Computed maximum atomic spin moment and gap between filled and empty levels across point defects in crystals that contain nitrogen

The calculations used PBE0@PBE in GPAW and cover 13 point defects in crystals that contain nitrogen. For each, the table gives the maximum atomic spin moment and gap between filled and empty levels. Before these calculations, the structures were relaxed with PBEsol, which is a different method.

```
crystal,crystal structure,defect,max. spin moment of an atom (μB),gap between filled and empty levels (eV)
GaAlN2,Cm,"Ga vacancy (site 1 of 3), cell of 35 atoms",0.228,1.206
BN,–,"N vacancy, sheet, cell of 31 atoms",0.042,1.742
YAl2GaN4,P-42m,"Y vacancy, cell of 31 atoms",0.234,1.840
Al2B3N5,C2,"N vacancy (site 2 of 3), cell of 29 atoms",0.076,1.863
Hf2SN2,Immm,"N interstitial, cell of 26 atoms",0.178,1.990
Li4NF,I4_1/a,"C-doped, cell of 48 atoms",0.199,2.073
YAl2InN4,P-42m,25% C,0.228,2.204
LaBN2,P-1,"C-doped, cell of 24 atoms",0.202,2.322
Si3N4,P6_3/m,"C-doped, cell of 28 atoms",0.227,2.381
Si5GeN8,Pm,6.25% C,0.227,2.453
LiH2N,I-4,"S-doped, cell of 32 atoms",0.168,2.681
Sr2CN2Cl2,C2/m,25% S,0.127,2.775
Ge3N4,I-43d,"C-doped, cell of 28 atoms",0.236,2.899
```

Of all crystals listed, C-doped Ge3N4 has the largest maximum atomic spin moment (0.236 μB), while the N vacancy in BN has the smallest maximum atomic spin moment (0.042 μB). The gap between filled and empty levels does not follow the maximum atomic spin moment in any clear way here.